## Table: ionisation energy, electron affinity and mean nearest-neighbour distance for sheets that contain tungsten

Here are the calculated ionisation energy, electron affinity and mean nearest-neighbour distance for 11 sheets that contain tungsten, obtained with rev-vdW-DF2 in VASP.

| crystal | form | ionisation energy (eV) | electron affinity (eV) | mean nearest-neighbour distance (Å) |
|---|---|---|---|---|
| WTe2 | 2 layers | 4.87 | 3.845 | 2.73 |
| WMoTe4 | 3 layers | 4.95 | 4.057 | 2.73 |
| WSe2 | 5 layers | 5.10 | 4.054 | 2.55 |
| WMo2Se6 | single layer | 5.47 | 3.948 | 2.54 |
| WTeS | 2 layers | 5.88 | 4.871 | 2.53 |
| W2TeS3 | 2 layers | 4.52 | 3.577 | 2.46 |
| WSeS | 4 layers | 4.75 | 3.837 | 2.46 |
| W2MoSe2S4 | single layer | 5.75 | 4.037 | 2.44 |
| W2MoS6 | single layer | 5.98 | 4.238 | 2.41 |
| WO2 | 3 layers | 6.42 | 5.273 | 2.05 |
| CrWO6 | single layer | 8.72 | 8.575 | 1.72 |

The ionisation energy is highest for CrWO6 (8.72 eV) and lowest for W2TeS3 (4.52 eV). Crystals with a larger electron affinity mostly have a higher ionisation energy as well, though not without exceptions. An exception is WMoTe4: its electron affinity is larger than that of WMo2Se6 (4.057 eV against 3.948 eV), yet its ionisation energy is lower (4.95 eV against 5.47 eV).